Calculations with PBEsol in FLEUR supplied the band gaps of the 8 crystals of two elements shown in the table. The crystal structures were relaxed beforehand with HSE06. Unlike the other columns, the mean atomic mass derives from the formula rather than from the calculations. The band gaps from PBEsol are, as a rule, lower than measured band gaps.

<table>
<tr><th>crystal</th><th>structure</th><th>mean atomic mass (u)</th><th>band gap (eV)</th></tr>
<tr><td>Li2O</td><td>antifluorite</td><td>10</td><td>4.90</td></tr>
<tr><td>BeO</td><td>P4_2/mnm</td><td>13</td><td>7.17</td></tr>
<tr><td>Sc2O3</td><td>C2/m</td><td>28</td><td>3.83</td></tr>
<tr><td>ZrO2</td><td>P4_2/nmc</td><td>41</td><td>3.99</td></tr>
<tr><td>GeC</td><td>P6_3mc</td><td>42</td><td>2.07</td></tr>
<tr><td>SrO</td><td>zinc blende</td><td>52</td><td>2.39</td></tr>
<tr><td>SnS2</td><td>Fd-3m</td><td>61</td><td>1.20</td></tr>
<tr><td>Au2S</td><td>Pn-3m</td><td>142</td><td>2.01</td></tr>
</table>

- Of all entries, the largest band gap belongs to BeO (7.17 eV) and the smallest band gap to SnS2 (1.20 eV).
- A higher mean atomic mass tends to go with a smaller band gap, although not in every case.
- One departure from the trend concerns BeO and Li2O. The mean atomic mass is 13 u for BeO and 10 u for Li2O, while the band gap is 7.17 eV and 4.90 eV respectively, so the band gap of BeO is larger.